Table of distance to the site's neighbours and change in volume per atom for point defects in crystals that contain zirconium

I calculated the distance to the site's neighbours and change in volume per atom of 14 point defects in crystals that contain zirconium with PBE+D3(BJ) in VASP, and the table below lists the results.

| crystal | crystal structure | defect | mean distance to neighbours (Å) | change in volume (%) |
|---|---|---|---|---|
| ZrSn3Se4S4 | P3m1 | Bi-doped, cell of 36 atoms | 3.03 | 1.7 |
| ZrNCl | R-3m | S-doped, cell of 24 atoms | 2.85 | -0.5 |
| ZrPtSe4 | P-3m1 | Al-doped, cell of 24 atoms | 2.55 | 0.0 |
| ZrTiS4 | P-3m1 | 3.12% P | 2.46 | -1.0 |
| ZrHfBr3Cl3 | P31m | 11.1% Se | 2.55 | 0.6 |
| ZrSeS | P3m1 | I-doped, cell of 27 atoms | 2.96 | 1.5 |
| ZrHf2SnS8 | P2/m | Ta-doped, cell of 24 atoms | 2.48 | -2.2 |
| ZrCl3 | P6_3/mcm | 25% Hf | 2.50 | 0.2 |
| ZrTiSn2S8 | P3m1 | Ga-doped, cell of 36 atoms | 2.47 | -2.3 |
| ZrSnSe2S2 | Pm | I-doped, cell of 24 atoms | 3.02 | 3.8 |
| ZrSe2 | CdI2 type | 12.5% Sb | 2.92 | -0.7 |
| ZrMoS4 | Pmmn | Hf-doped, cell of 24 atoms | 2.53 | -0.2 |
| ZrHfSe3S | P3m1 | Te-doped, cell of 24 atoms | 2.86 | 1.4 |
| ZrNbMo2S8 | P3m1 | Sb-doped, cell of 36 atoms | 2.64 | 2.8 |

Crystals with a larger distance to the site's neighbours mostly have a larger change in volume per atom as well, though not without exceptions. Compare ZrSe2 with 12.5% Sb with ZrHfBr3Cl3 with 11.1% Se: the first has the larger distance to the site's neighbours (2.92 Å against 2.55 Å) and still the smaller change in volume per atom (-0.7 % against 0.6 %).